How crystals of three elements compare in elastic constant C44 and elastic constant C11

Calculations with HSE12s in the unnamed plane-wave code supply the elastic constant C44 and elastic constant C11 of 14 crystals of three elements, which the following table sets side by side.

| crystal | structure | C44 (GPa) | C11 (GPa) |
|---|---|---|---|
| Ti2Pb2O5 | P4/mmm | 24.6 | 309.2 |
| SrIrAs | P6_3/mmc | 28.9 | 199.1 |
| YAgS2 | P-42_1m | 32.5 | 111.2 |
| Al3NiAg2 | P4/mmm | 34.6 | 182.9 |
| ScAgS2 | P-42_1m | 38.7 | 115.2 |
| Sr2Ti2O5 | P4/mmm | 41.5 | 360.6 |
| TaNbGe | I4/mmm | 51.0 | 226.3 |
| LaZnSi | P6_3/mmc | 62.7 | 178.4 |
| Al2NiAg | Heusler | 73.9 | 161.4 |
| HfTaGe | I4/mmm | 92.7 | 224.8 |
| Al2NiPt | Heusler | 98.9 | 214.1 |
| Al2NiRh | Heusler | 111.9 | 163.1 |
| Al2NiCu | Heusler | 114.6 | 190.8 |
| LiCo2Si | Heusler | 158.0 | 385.6 |

The elastic constant C44 and the elastic constant C11 show no clear relation in this table. Among the crystals, 4 contain silver. Their mean elastic constant C11 is 142.7 GPa, against 245.2 GPa for all the others.